## Calculated volume per atom and maximum atomic spin moment of crystals that contain zinc

Using GPAW with PBEsol, volume per atom and maximum atomic spin moment were computed for 9 crystals that contain zinc, and these values make up the table below.

| crystal | structure | volume per atom (Å³) | max. spin moment of an atom (μB) |
|---|---|---|---|
| Rb2ZnNiCl6 | P-3m1 | 24.4 | 1.4 |
| ZnCoCu4Pb2Se8 | Amm2 | 22.8 | 1.2 |
| MnZnS2 | P3m1 | 20.2 | 4.2 |
| ZnCr4CuSe8 | F-43m | 19.6 | 2.7 |
| MnZnS2 | Cm | 19.5 | 3.9 |
| Mn3Zn2Au | Cmmm | 13.8 | 3.2 |
| ZnFeCuMo | P4mm | 12.9 | 2.4 |
| Mg2ZnCoF8 | P-1 | 11.3 | 2.6 |
| Mg4Zn2CoNiF16 | P-1 | 11.2 | 2.6 |

At the top of the range stands Rb2ZnNiCl6, with a volume per atom of 24.4 Å³. At the bottom stands Mg4Zn2CoNiF16, with 11.2 Å³. Within this table, maximum atomic spin moment and volume per atom show no clear relation.